### Crystals of space group Cc that contain oxygen, calculated volumes per atom

The following table gives volumes per atom for 10 crystals of space group Cc that contain oxygen. These are calculated values, obtained with SevenNet at the SevenNet-l3i5 level. Mean atomic masses are taken from the formulae rather than from the calculations.

```
crystal     mean atomic mass (u)  volume per atom (Å³)
Lu4NbAlO10                  61.2                  14.2
Ba2SO                       80.7                  29.8
MgZn2O3                     33.8                  12.3
Ga2PbO4                     58.7                  15.8
ZrTiN2O                     36.6                  11.9
SiGeAs2O                    53.3                  21.0
SiGeN2O                     28.9                  13.1
TiRuO3                      39.4                  10.4
AlInO3                      38.0                  15.5
GeCO4                       24.8                  11.5
```

A higher mean atomic mass tends to go with a larger volume per atom, although not in every case. TiRuO3 and SiGeN2O are an exception: the mean atomic mass of TiRuO3 is higher (39.4 u against 28.9 u), but its volume per atom of 10.4 Å³ is smaller than that of SiGeN2O (13.1 Å³).